Crystals with the fluorite structure: lattice parameter a, minimum optical phonon frequency, transverse speed of sound and shear modulus

Each of the 11 crystals with the fluorite structure in the table was calculated with LDA in Quantum ESPRESSO, and the table gives the resulting lattice parameter a, minimum optical phonon frequency, transverse speed of sound and shear modulus.

```
crystal  a (Å)  min. optical phonon at Γ (cm⁻¹)  transverse speed of sound (km/s)  shear modulus (GPa)
VH2      4.134                           1236.7                              4.48                 99.8
CaH2     5.297                            729.8                              4.28                 34.4
CoSi2    5.274                            345.5                              3.84                 76.8
CaF2     5.325                            278.9                              3.72                 47.5
NbH2     4.494                           1136.1                              3.47                 83.7
NiSi2    5.347                            313.6                              3.31                 54.4
SrF2     5.664                            236.6                              2.87                 37.9
CaCl2    6.517                            176.3                              2.55                 17.3
LaH2     5.559                            858.1                              2.45                 32.8
SrCl2    6.798                            155.7                              2.24                 16.8
HgF2     5.462                            207.5                              1.40                 18.9
```

In transverse speed of sound, the table spans from HgF2, at 1.40 km/s, up to VH2, at 4.48 km/s. In most pairs of crystals, the one with the larger lattice parameter a has the lower transverse speed of sound.

The comparison of CaCl2 with HgF2 runs against the tendency: the lattice parameter a of CaCl2 is larger (6.517 Å against 5.462 Å), whereas its transverse speed of sound is higher (2.55 km/s against 1.40 km/s). The 4 crystals that contain hydrogen have a mean transverse speed of sound of 3.67 km/s, compared with 2.85 km/s for the others.